**Crystals that contain germanium and their calculated minimum direct gaps**

The minimum direct gaps of 10 crystals that contain germanium, calculated at the optB88-vdW level with VASP, are listed in the table. The crystal structures had been relaxed beforehand with LDA. The values of the mean atomic mass are derived from the composition alone and are not results of the calculations.

```json
[
  {"crystal": "ScNbSiGeO8", "structure": "I-4m2", "minimum direct gap (eV)": 3.538, "mean atomic mass (u)": 30.5},
  {"crystal": "GeSn2N4", "structure": "P2_1/m", "minimum direct gap (eV)": 0.774, "mean atomic mass (u)": 52.3},
  {"crystal": "YNbSiGeO8", "structure": "I-4m2", "minimum direct gap (eV)": 3.252, "mean atomic mass (u)": 34.2},
  {"crystal": "LuNbSiGeO8", "structure": "I-4m2", "minimum direct gap (eV)": 3.346, "mean atomic mass (u)": 41.4},
  {"crystal": "NbAlSiGeO8", "structure": "I-4m2", "minimum direct gap (eV)": 3.895, "mean atomic mass (u)": 29.0},
  {"crystal": "Si11Ge", "structure": "R3", "minimum direct gap (eV)": 1.059, "mean atomic mass (u)": 31.8},
  {"crystal": "Hf2GeN4", "structure": "P2_1/m", "minimum direct gap (eV)": 1.646, "mean atomic mass (u)": 69.4},
  {"crystal": "Si2GeN4", "structure": "P2_1/m", "minimum direct gap (eV)": 3.911, "mean atomic mass (u)": 26.4},
  {"crystal": "LaNbSiGeO8", "structure": "I-4m2", "minimum direct gap (eV)": 2.742, "mean atomic mass (u)": 38.4},
  {"crystal": "Mg8SiGe2Sn", "structure": "I4/mmm", "minimum direct gap (eV)": 0.148, "mean atomic mass (u)": 40.5}
]
```

As a general tendency, crystals whose mean atomic mass is higher have a smaller minimum direct gap. This tendency is not followed by LuNbSiGeO8 and Si11Ge. Although the mean atomic mass of LuNbSiGeO8 is higher (41.4 u against 31.8 u), its minimum direct gap of 3.346 eV is larger than the 1.059 eV of Si11Ge. A similar exception is presented by Hf2GeN4 and Mg8SiGe2Sn. For Hf2GeN4, a higher mean atomic mass was calculated (69.4 u, compared with 40.5 u for Mg8SiGe2Sn), but the minimum direct gap obtained for Hf2GeN4 (1.646 eV) is larger than that of Mg8SiGe2Sn, which amounts to 0.148 eV.